Crystals of space group I4_1/amd that contain oxygen: band gaps

For 15 crystals of space group I4_1/amd that contain oxygen, this entry gives band gaps as obtained from HSE06@PBE calculations in GPAW 26.7.0. Structural relaxation preceded these calculations and was done with PBEsol. The column of mean atomic masses is taken from the formulas and not from the calculations.

```
crystal	mean atomic mass (u)	band gap (eV)
CaZnO2	34.4	4.177
LuPO4	45.0	7.996
SnSiO4	35.1	4.155
LiGaO2	27.2	5.067
MgZnO2	30.4	3.776
BaAg2O2	77.0	3.109
ZrSiO4	30.6	6.890
BSbO4	32.8	3.415
NaReO4	45.5	5.626
ZrCO4	27.9	6.423
SnO2	50.2	3.250
HfO2	70.2	6.286
HfSiO4	45.1	7.417
InPO4	35.0	5.072
HfGeO4	52.5	6.176
```

No clear relation between mean atomic mass and band gap appears in this table. Similar mean atomic mass does not imply similar band gap: LuPO4 (45.0 u, 7.996 eV) and NaReO4 (45.5 u, 5.626 eV) show this.